For each of 13 crystals of space group Imma, we calculated the mean nearest-neighbour distance, maximum atomic spin moment and density with PBEsol, using VASP 6.6.1, and the results are collected in the table below.

```
crystal    mean nearest-neighbour distance (Å)  max. spin moment of an atom (μB)  density (g/cm³)
MgVCrO4                                   1.96                             2.644             4.42
FeNi                                      2.47                             2.613             8.81
CeFeRu                                    2.61                             1.842            10.21
FePtB2                                    2.00                             0.759            12.36
CrFe2O4                                   1.92                             3.440             5.39
CoRh                                      2.56                             1.675            11.08
GaFe2O4                                   1.94                             3.576             5.67
LaCoO3                                    2.01                             1.095             7.49
LiVCuO4                                   1.81                             0.574             4.37
VZnCrO4                                   1.96                             2.636             5.41
CaRuO3                                    2.03                             0.990             5.58
TiMnNiO4                                  1.91                             4.184             5.05
Li2CoNiO4                                 1.94                             0.794             5.02
```

At one end of the range is CeFeRu, whose mean nearest-neighbour distance is largest in the table at 2.61 Å, and at the other end is LiVCuO4, whose mean nearest-neighbour distance is smallest, at 1.81 Å. The density follows the mean nearest-neighbour distance fairly well here. In most pairs of crystals, the one with the larger mean nearest-neighbour distance also has the higher density.

Not every pair follows this pattern. Compare MgVCrO4 and CrFe2O4: MgVCrO4 has the larger mean nearest-neighbour distance, 1.96 Å to 1.92 Å, and still its density, 4.42 g/cm³, is lower than the 5.39 g/cm³ of CrFe2O4. Although the mean nearest-neighbour distance is almost equal for FePtB2 (2.00 Å) and LaCoO3 (2.01 Å), their density differs clearly, 12.36 g/cm³ against 7.49 g/cm³.